Crystals of space group P-6m2 that contain magnesium: computed densities

Calculations with PBE in the unnamed code were carried out for 20 crystals of space group P-6m2 that contain magnesium, and the resulting densities are collected in the table. The column with the mean atomic mass is derived from the formula, not from the calculated results.

```
crystal     mean atomic mass (u)  density (g/cm³)
MgH6                           4              0.9
Mg3H8                          7              1.2
Mg                            24              1.7
Mg8H                          22              1.7
Mg7Se                         31              2.3
Mg3NbO2                       33              2.3
MgS3                          30              2.3
Mg7Te                         37              2.5
MgCdS4                        44              2.6
MgTiN                         29              2.8
Mg5ZrN2                       30              2.9
Mg5Te2                        54              3.2
MgBe2SeS2                     31              3.2
Mg2Ge2N                       42              3.5
MgTe5                        110              3.9
MgZn2TeSe2                    73              4.7
MgPtS3                        63              4.8
MgGe5N                        57              5.1
SrMgTa3Sb                    129              9.2
Mg2AuW                       107             10.1
```

The lowest density is obtained for MgH6 (0.9 g/cm³) and the highest density for Mg2AuW (10.1 g/cm³). Density and mean atomic mass follow each other loosely: the crystals with a higher density are mostly those with a higher mean atomic mass. Exceptions exist, such as MgTiN compared with Mg3NbO2. The density of MgTiN (2.8 g/cm³) is higher than that of Mg3NbO2 (2.3 g/cm³), but its mean atomic mass (29 u) is lower than 33 u. The lower density of Mg3NbO2 compared with MgTiN is due to the larger volume per atom (23.5 Å³, against 16.8 Å³). This outweighs the heavier atoms of Mg3NbO2, because density is mean atomic mass over volume per atom.